For 16 crystals of two elements, the table gives the density and mean nearest-neighbour distance as obtained from r2SCAN calculations carried out with VASP 6.6.1. No calculation enters the mean atomic mass. It follows from the formula of each crystal.

```
crystal   structure  mean atomic mass (u)  density (g/cm³)  mean nearest-neighbour distance (Å)
TiW6           Fmmm                164.42            17.07                               2.7364
NbW2         I4/mmm                153.53            15.41                               2.7603
Ta2Mo          Fmmm                152.62            14.72                               2.7176
RhRu2          Cmcm                101.68            12.41                               2.6418
W3Sb7         Im-3m                140.38            10.44                               2.8162
Pd2B           Pnnm                 74.55             9.72                               2.1124
AuI            Cmcm                161.94             9.30                               2.9168
BaPt      NiAs type                166.21             9.07                               2.9813
K2Pb7         P-3m1                169.84             8.05                               3.3796
La3Tl    Cu3Au type                155.28             7.92                               3.5840
LaCu           Pnma                101.23             6.83                               2.7770
NbS         WC type                 62.48             6.65                               2.5233
SnTe2          Pa-3                124.64             5.65                               2.9204
NiS          P4_2/m                 45.38             5.23                               2.1852
SnO2           C2/c                 50.24             5.15                               1.9663
PbCl2        rutile                 92.70             4.58                               2.8888
```

Of the crystals listed, La3Tl has the largest mean nearest-neighbour distance, 3.5840 Å, and SnO2 the smallest, 1.9663 Å. On the whole, the mean nearest-neighbour distance is larger where the mean atomic mass is higher. An exception is found in TiW6 and SnTe2, where the crystal with the higher mean atomic mass, TiW6 (164.42 u against 124.64 u), has the smaller mean nearest-neighbour distance, 2.7364 Å against 2.9204 Å. Although the mean atomic mass is almost equal for Ta2Mo (152.62 u) and La3Tl (155.28 u), the mean nearest-neighbour distance differs markedly, 2.7176 Å against 3.5840 Å.